# Computed density, volume per atom and band gap of crystals that contain tin

The density, volume per atom and band gap shown in the table for 11 crystals that contain tin are not measured but computed, using r2SCAN+D3(BJ) as implemented in the unnamed plane-wave code. The mean atomic mass given in the table is not a result of the calculations but follows directly from the chemical formula.

```
crystal   structure  density (g/cm³)  mean atomic mass (u)  volume per atom (Å³)  band gap (eV)
LiInAuSn      F-43m            9.094                 109.4                 19.97            0.0
CdSn3O4        Pmm2            6.583                  66.6                 16.79            0.0
SiSn3O8        Cmmm            6.543                  42.7                 10.83            2.2
CaCu2Sn2       C2/m            6.502                  80.9                 20.67            0.0
SnSe2     CdI2 type            5.823                  92.2                 26.30            0.9
HfSnS4         P2/m            5.146                  70.9                 22.88            0.3
SiGeSnN4     P2_1/m            5.077                  39.4                 12.87            2.3
SnF4         I4/mmm            5.029                  38.9                 12.86            4.2
Sn2SeS3       P-3m1            4.783                  68.8                 23.87            1.5
SnS2         P6_3mc            4.393                  60.9                 23.04            1.6
SnH9C3Cl     P2_1/m            2.045                  14.2                 11.56            5.2
```

- A general trend links the two properties, in that a higher mean atomic mass usually comes with a larger volume per atom.
- Compare LiInAuSn with Sn2SeS3: LiInAuSn has the higher mean atomic mass, 109.4 u against 68.8 u, while its volume per atom of 19.97 Å³ is smaller than the 23.87 Å³ of Sn2SeS3.
- Of all the crystals in the table, SnSe2 has the largest volume per atom, at 26.30 Å³, whereas SiSn3O8 has the smallest volume per atom, at 10.83 Å³.